Crystals that contain manganese: formation energy and net spin moment per atom

With PBE in GPAW, we calculate the formation energy and net spin moment per atom of 11 crystals that contain manganese and list them below. The formula fixes the mean atomic mass, so no calculation enters it.

| crystal | structure | formation energy (eV/atom) | mean atomic mass (u) | net moment per atom (μB) |
|---|---|---|---|---|
| CaMn2O4 | C2/c | -2.04 | 31 | 0.00 |
| MnSi | P2_13 | -0.46 | 42 | 0.49 |
| MnFe3Ni4 | I4/mmm | -0.03 | 57 | 1.67 |
| Mn3Ge | P6_3/mmc | -0.05 | 59 | 1.20 |
| MnInNi2 | P4_2/mmc | -0.05 | 72 | 1.11 |
| BaMnSbF | P4/nmm | -1.73 | 83 | 0.00 |
| LuMnIn2Ni4 | R-3m | -0.22 | 87 | 0.53 |
| MnCoNiPb | F-43m | 0.22 | 95 | 1.31 |
| TaNbMn2Ru4 | R-3m | -0.19 | 99 | 1.01 |
| Mn2Fe2Ni7Pt5 | I-42m | -0.21 | 100 | 1.23 |
| MnInPt | P6_3/mmc | -0.22 | 122 | 1.30 |

Splitting the table, we find a mean net spin moment per atom of 1.17 μB among the 5 crystals that contain nickel and 0.67 μB among the remaining ones. Where the net spin moment per atom is larger, the formation energy tends to be higher too. MnInPt and MnInNi2 break the tendency. The net spin moment per atom is larger for MnInPt (1.30 μB, against 1.11 μB), while the formation energy is lower for MnInPt (-0.22 eV/atom, against -0.05 eV/atom).